Using SIESTA 5.4.2 at the PBEsol+U level, we have calculated the minimum direct gaps of 10 crystals of three elements. The results are collected in the table below. The calculations employ structures relaxed in advance with r2SCAN. The mean atomic mass requires no calculation, as it is fixed by the chemical formula.

| crystal | structure | mean atomic mass (u) | minimum direct gap (eV) |
|---|---|---|---|
| TiSiO4 | P2_1/c | 23.32 | 1.950 |
| CaTiO3 | R3c | 27.19 | 3.301 |
| SrTiO3 | cubic perovskite | 36.70 | 2.547 |
| SrTiO3 | P6_3/mmc | 36.70 | 2.063 |
| CdTiO3 | R3c | 41.65 | 2.524 |
| MnSnO3 | R-3 | 44.33 | 1.245 |
| HfSiO4 | P-3m1 | 45.10 | 4.265 |
| Zr2N2O | I4/mmm | 45.29 | 1.819 |
| HfTiO4 | P2_1/m | 48.39 | 3.351 |
| BiVO4 | I4_1/a | 53.99 | 2.408 |

The largest minimum direct gap in the table belongs to HfSiO4 (4.265 eV), and the smallest to MnSnO3 (1.245 eV). No clear relationship between the mean atomic mass and the minimum direct gap emerges from this table. Comparing MnSnO3 with HfSiO4, the mean atomic mass is almost unchanged (44.33 u and 45.10 u), yet the minimum direct gap separates them clearly, with 1.245 eV and 4.265 eV.